For each of 12 crystals of space group C2, the density, volume per atom and band gap were calculated using PBE+D3(BJ) as implemented in CP2K 2026.2, and the results are collected in the following table.

```
crystal	density (g/cm³)	volume per atom (Å³)	band gap (eV)
SiGeO4	3.0	15.32	4.066
SiGeSn2O8	4.2	15.47	2.610
SiO2	2.0	17.02	5.708
Bi4S3O3	7.8	20.78	0.378
SeS2	3.4	23.22	1.229
Se2S	4.5	23.56	0.850
Bi4Te3O3	8.2	25.74	0.000
Ga2In4As5P	5.3	26.29	0.000
GeSnSe2S2	4.3	26.61	1.347
Sn9Pb	7.4	28.44	0.000
AlPTe2S2	3.6	28.85	0.392
BiSbBr6	4.8	34.98	2.271
```

Crystals with a higher density generally have a smaller band gap, although the trend is not without exceptions. The trend does not hold for BiSbBr6 and AlPTe2S2. The density is higher for BiSbBr6 (4.8 g/cm³) than for AlPTe2S2 (3.6 g/cm³), but the band gap of BiSbBr6, 2.271 eV, is larger than the 0.392 eV of AlPTe2S2.

As is usual for PBE+D3(BJ), the calculated band gaps are expected to be smaller than those obtained from measurement. No conclusion about the synthesis of these crystals can be drawn from calculations of this type, and some of the structures exist only on paper.